This table gives calculated values of the elastic constant C12, elastic constant C13 and Debye temperature for 16 crystals that contain lead, obtained with MACE-MPA-0 in MACE 0.3.16.

| crystal | C12 (GPa) | C13 (GPa) | elastic Debye temperature (K) |
|---|---|---|---|
| CaPbC2O6 (R-3) | 60.01 | 52 | 322 |
| MgPbTeSe (R3m) | 29.22 | 30 | 198 |
| BaTa2PbO6 (P4/mmm) | 109.87 | 108 | 367 |
| BaSrZrPbO6 (P4_2/mmc) | 97.60 | 69 | 427 |
| Al8InPb3 (P-3m1) | 40.58 | 40 | 120 |
| YPbPS (P4/mmm) | 69.75 | 26 | 272 |
| SnPbSeS (R3m) | 29.09 | 37 | 189 |
| Au2PbO4 (I4_1/a) | 36.95 | 43 | 236 |
| CaAl2PbO6 (P4/mmm) | 93.81 | 91 | 477 |
| SnPb2S3 (P-3m1) | 30.91 | 41 | 212 |
| CuPbO2 (P4/mmm) | 103.85 | 63 | 283 |
| RhPb (P6/mmm) | 81.39 | 79 | 220 |
| TiRuPb2O6 (P4/mmm) | 131.07 | 134 | 398 |
| K2Si2Pb2O7 (P-3) | 39.22 | 10 | 268 |
| Ge2Sn5Pb3 (R3m) | 27.93 | 26 | 121 |
| Li2SnPb (P4/mmm) | 13.50 | 25 | 176 |

As a rule, a higher elastic constant C12 goes with a higher Debye temperature, though not in every case. The tendency does not hold for Al8InPb3 and MgPbTeSe. The elastic constant C12 of Al8InPb3, 40.58 GPa, is higher than that of MgPbTeSe, 29.22 GPa, but its Debye temperature, 120 K, is lower than the 198 K of MgPbTeSe. Another exception is BaTa2PbO6. Its elastic constant C12 of 109.87 GPa is higher than the 93.81 GPa of CaAl2PbO6, yet its Debye temperature, 367 K, is lower than that of CaAl2PbO6 (477 K). Of the crystals in the table, 8 contain oxygen. Their mean Debye temperature is 347 K, against 188 K for the remaining crystals. Of the crystals listed, CaAl2PbO6 has the highest Debye temperature, 477 K, and Al8InPb3 has the lowest, 120 K. Such calculations leave open whether all these crystals can be made. Several of them exist only on paper.